### Computed values of elastic constant C12 and lattice parameter a for crystals with the fcc structure

For 15 crystals with the fcc structure, the elastic constant C12 and lattice parameter a given below were calculated with SevenNet-l3i5, using SevenNet.

```
crystal,C12 (GPa),a (Å)
Ir,300.47,3.876
Ru,280.92,3.824
Tc,266.15,3.884
Rh,229.46,3.848
Pd,147.25,3.955
Cu,141.78,3.613
Fe,114.59,3.493
Ti,108.87,4.108
Co,83.32,3.524
Al,62.05,4.039
Sb,56.61,4.785
Th,44.90,5.046
In,32.79,4.799
Li,13.07,4.317
Sr,7.95,6.029
```

The elastic constant C12 is highest for Ir, at 300.47 GPa, and lowest for Sr, at 7.95 GPa. Where the elastic constant C12 is higher, the lattice parameter a is mostly smaller. Ir departs from this tendency: its elastic constant C12 is higher than that of Fe (300.47 GPa against 114.59 GPa), yet its lattice parameter a is larger (3.876 Å against 3.493 Å).